Calculated surface energy, band gap and electron affinity for films with (11-20) faces

The table covers 9 films with (11-20) faces. For each one it lists the surface energy, band gap and electron affinity, as calculated in the unnamed code with r2SCAN.

```
crystal           crystal structure    film  surface energy (J/m²)  band gap (eV)  electron affinity (eV)
Sc2O3(11-20)                  P-3m1  10.1 Å                  1.732           3.53                     1.5
AlBiO3(11-20)                   R-3   5.0 Å                  0.839           3.24                     2.8
NaTaO3(11-20)                   R3c  11.0 Å                  1.243           3.57                     3.3
Mg2ZnCdO4(11-20)               P3m1   5.0 Å                  1.207           2.24                     3.5
SrCdSnH2(11-20)                P3m1   9.5 Å                  0.544           0.74                     3.6
AlGa4As5(11-20)                 R3m   8.0 Å                  0.736           1.34                     4.0
MgTiO3(11-20)                   R3c  10.1 Å                  1.544           3.26                     4.0
Al2In2P3N(11-20)               P3m1   9.6 Å                  0.706           1.12                     4.3
InBPN(11-20)                   P3m1   5.1 Å                  0.846           0.67                     4.4
```

The surface energy runs from 0.544 J/m² for SrCdSnH2(11-20) up to 1.732 J/m² for Sc2O3(11-20). On the whole, surface energy and band gap move in the same direction here. Crystals with a higher surface energy mostly show a larger band gap. InBPN(11-20) and AlGa4As5(11-20) run against this: InBPN(11-20) has the higher surface energy (0.846 J/m² against 0.736 J/m²), yet its band gap is smaller (0.67 eV against 1.34 eV). The 5 crystals that contain oxygen have a mean surface energy of 1.313 J/m². For the others the mean is 0.708 J/m².